I calculated the density and mean nearest-neighbour distance of 9 crystals of space group Immm with PET-OMat-S, using UPET 0.3.1, and the values are collected in the table below. I added the mean atomic mass for comparison, but it comes straight from the formula rather than from the calculations.

\begin{tabular}{lrrr}
\hline
crystal & mean atomic mass (u) & density (g/cm³) & mean nearest-neighbour distance (Å) \\
\hline
LiC & 9.5 & 1.3 & 1.73 \\
LiGe & 39.8 & 3.3 & 2.47 \\
ScMn2S3 & 41.8 & 4.0 & 2.58 \\
CrGa4 & 66.2 & 6.0 & 2.49 \\
Fe2Ni & 56.8 & 8.2 & 2.50 \\
HgPb2Te3 & 166.3 & 8.3 & 3.17 \\
CrNi2 & 56.5 & 8.6 & 2.47 \\
ZrTa2C3 & 81.5 & 11.5 & 2.25 \\
ZrHf4N5 & 87.5 & 12.4 & 2.26 \\
\hline
\end{tabular}

I see a general trend: a higher mean atomic mass usually comes with a higher density. An exception I noticed is CrGa4: its mean atomic mass of 66.2 u is above the 56.5 u of CrNi2, but its density, 6.0 g/cm³, is lower than the 8.6 g/cm³ I get for CrNi2. CrGa4 has the heavier atoms, yet it is less dense than CrNi2. This comes from the larger volume per atom, 18.225 Å³ compared with 10.868 Å³.